# Crystals of space group C222 that contain tin: calculated lattice parameter c, density of states near the Fermi level and mean nearest-neighbour distance

I ran PBE calculations in the unnamed code for 13 crystals of space group C222 that contain tin, and the table below gives the lattice parameter c, density of states near the Fermi level and mean nearest-neighbour distance that came out of them.

\begin{tabular}{lrrr}
\hline
crystal & c (Å) & DOS within 0.2 eV of the Fermi level (states/eV per atom) & mean nearest-neighbour distance (Å) \\
\hline
Cr2MoSn6 & 7.56 & 0.737 & 2.918 \\
AuSn8Sb & 6.78 & 0.498 & 2.955 \\
AuPtSn8 & 6.57 & 0.417 & 2.843 \\
NiAuSn8 & 6.56 & 0.424 & 2.757 \\
ZnPtSn8 & 6.55 & 0.481 & 2.842 \\
CuAgSn8 & 6.55 & 0.444 & 2.817 \\
AuPdSn8 & 6.55 & 0.418 & 2.842 \\
CuAuSn8 & 6.53 & 0.447 & 2.822 \\
CoAuSn8 & 6.51 & 0.413 & 2.729 \\
ZnCoSn8 & 6.50 & 0.479 & 2.725 \\
ZnFeSn8 & 6.48 & 0.532 & 2.724 \\
ZnNiSn8 & 6.48 & 0.499 & 2.758 \\
CuPdSn8 & 6.45 & 0.424 & 2.810 \\
\hline
\end{tabular}

Cr2MoSn6 comes out with the largest lattice parameter c in the table (7.56 Å), and CuPdSn8 with the smallest lattice parameter c (6.45 Å). The mean nearest-neighbour distance follows the lattice parameter c fairly well, in the sense that crystals whose lattice parameter c is larger mostly have a larger mean nearest-neighbour distance too. An example that does not follow the pattern is NiAuSn8, whose lattice parameter c of 6.56 Å exceeds the 6.53 Å of CuAuSn8, while the mean nearest-neighbour distance of NiAuSn8 (2.757 Å) is smaller than that of CuAuSn8 (2.822 Å).